For 10 crystals that contain arsenic, we calculated the minimum direct gap and density with revPBE, using GPAW. The results are collected in the table. revPBE usually gives volumes slightly larger than measured, and so densities slightly too low.

```
crystal            minimum direct gap (eV)  density (g/cm³)
MgBe2As2 (P-3m1)                       2.3              3.9
LiBeAs (P6_3/mmc)                      1.9              3.1
Al3SbAsP (Imm2)                        1.2              3.4
Al4SbAs3 (Pmm2)                        0.9              3.7
B2SbAs (P3m1)                          0.9              5.6
AlBAs2 (P-4m2)                         0.7              4.1
Ga5InAsP5 (P3m1)                       0.7              4.2
GaBAs2 (P-4m2)                         0.6              5.1
Ga3As2P (P6_3mc)                       0.4              4.6
Ga3AlAs4 (P3m1)                        0.4              4.6
```

The density ranges from 3.1 g/cm³ for LiBeAs to 5.6 g/cm³ for B2SbAs. On the whole, the density falls as the minimum direct gap rises: where the minimum direct gap is larger, the density is mostly lower. B2SbAs and Ga3As2P go against this tendency. The minimum direct gap is 0.9 eV for B2SbAs and 0.4 eV for Ga3As2P, so it is larger for B2SbAs, but the density of B2SbAs is higher: 5.6 g/cm³ compared with 4.6 g/cm³. MgBe2As2 is another exception. Its minimum direct gap of 2.3 eV is larger than the value of 1.2 eV for Al3SbAsP, yet its density, 3.9 g/cm³, is higher than that of Al3SbAsP (3.4 g/cm³). The 3 crystals that contain boron have a mean density of 4.9 g/cm³, the others one of 3.9 g/cm³.